The lattice parameter c and mean nearest-neighbour distance in the following table were computed in VASP 6.6.1 with AM05, for 7 crystals of space group R3c that contain oxygen. The mean atomic mass column does not come from the calculations but from the chemical formula.

| crystal | mean atomic mass (u) | c (Å) | mean nearest-neighbour distance (Å) |
|---|---|---|---|
| LiNbO3 | 30 | 13.845 | 1.9171 |
| AlGaO3 | 29 | 13.210 | 1.8860 |
| LiTaO3 | 47 | 13.795 | 1.9467 |
| AlBiO3 | 57 | 13.284 | 1.9719 |
| ScBiO3 | 60 | 14.398 | 2.1030 |
| ScAlO3 | 24 | 13.165 | 1.9145 |
| AlInO3 | 38 | 13.363 | 1.9362 |

The mean nearest-neighbour distance ranges from 1.8860 Å for AlGaO3 to 2.1030 Å for ScBiO3. Looking down the columns, the crystals with the larger mean nearest-neighbour distance usually also have the higher mean atomic mass. Compare ScAlO3 and AlGaO3: the mean nearest-neighbour distance is larger for ScAlO3 (1.9145 Å, against 1.8860 Å), but the mean atomic mass is lower (24 u, against 29 u).